For 12 elemental crystals, the table shows the volume per atom and Drude plasma energy. These were obtained from r2SCAN calculations in VASP.

| crystal | structure | volume per atom (Å³) | Drude plasma energy (eV) |
|---|---|---|---|
| Na | fcc | 37.026 | 6.14 |
| Sn | Fmmm | 27.291 | 11.34 |
| In | Cmcm | 26.565 | 10.22 |
| Zr | fcc | 23.325 | 6.53 |
| Mg | hcp | 22.417 | 7.41 |
| Li | R-3m | 20.722 | 6.79 |
| Nb | bcc | 18.292 | 9.15 |
| Ti | hcp | 17.344 | 3.89 |
| Mo | bcc | 15.679 | 8.63 |
| Tc | hcp | 14.176 | 8.33 |
| Rh | fcc | 13.759 | 10.28 |
| Cr | bcc | 11.211 | 7.22 |

The volume per atom does not follow the Drude plasma energy in any clear way in this table. In and Rh have nearly the same Drude plasma energy, 10.22 eV and 10.28 eV. Their volume per atom differs clearly, 26.565 Å³ against 13.759 Å³.